We calculated the density of states near the Fermi level and work function of 6 films that contain indium with PBEsol. The calculations were run in SIESTA, and the results are collected in the table below. Before these calculations, the structures had been relaxed with another method, r2SCAN.

```
crystal	crystal structure	film	DOS within 0.2 eV of the Fermi level (states/eV per atom)	work function (eV)
InPt3(311)	Cu3Au type	4.8 Å	1.034	4.8
Cr2In(110)	I4/mmm	4.3 Å	0.959	4.6
In2Ni3Bi2(001)	C2/m	5.1 Å	0.787	4.1
ScInAu2(110)	Heusler	9.5 Å	0.607	4.0
ScIn3C3(11-20)	P-6m2	3.8 Å	0.522	3.8
LaInPt(10-10)	P-62m	19.8 Å	0.766	2.5
```

Broadly, the work function follows the density of states near the Fermi level: a higher density of states near the Fermi level mostly goes with a larger work function. LaInPt(10-10) and ScInAu2(110) show an exception. The density of states near the Fermi level is higher for LaInPt(10-10) (0.766 states/eV per atom, against 0.607 states/eV per atom for ScInAu2(110)), yet the work function of LaInPt(10-10) is smaller: 2.5 eV against 4.0 eV. Among these crystals the work function is largest for InPt3(311) and smallest for LaInPt(10-10), with values of 4.8 eV and 2.5 eV.